# Films that contain aluminium: mean nearest-neighbour distance, work function and surface energy

For 11 films that contain aluminium, the mean nearest-neighbour distance, work function and surface energy given below were calculated with PBE, using CP2K 2026.2.

| crystal | crystal structure | film | mean nearest-neighbour distance (Å) | work function (eV) | surface energy (J/m²) |
|---|---|---|---|---|---|
| Al4RuOs(100) | C2/m | 12.5 Å | 2.60 | 3.181 | 1.844 |
| Al2Ni(11-20) | P-3m1 | 7.0 Å | 2.42 | 4.151 | 1.408 |
| TiAl2(010) | Cmmm | 18.1 Å | 2.73 | 4.215 | 1.574 |
| AlNiCu(100) | Imm2 | 4.1 Å | 2.50 | 4.227 | 1.874 |
| Al4Ni(110) | I4/m | 8.6 Å | 2.47 | 4.278 | 0.692 |
| AlIr(11-20) | R-3m | 8.4 Å | 2.57 | 4.462 | 2.125 |
| AlNi(001) | P2_13 | 6.9 Å | 2.40 | 4.526 | 1.816 |
| TiAlCoRh(110) | P4mm | 4.2 Å | 2.45 | 4.540 | 1.792 |
| InAlN2(11-20) | R-3m | 9.2 Å | 2.00 | 4.744 | 1.587 |
| GaAlAs2(110) | P4/mmm | 8.0 Å | 2.63 | 4.755 | 0.447 |
| AlRu(110) | CsCl type | 12.6 Å | 2.59 | 4.843 | 2.280 |

AlRu(110) has the largest work function in the table, 4.843 eV. The smallest value, 3.181 eV, belongs to Al4RuOs(100). Among the crystals listed, the mean nearest-neighbour distance gives no clear indication of the work function. Al4RuOs(100) and AlRu(110) differ little in mean nearest-neighbour distance, 2.60 Å compared with 2.59 Å, but considerably in work function, 3.181 eV compared with 4.843 eV.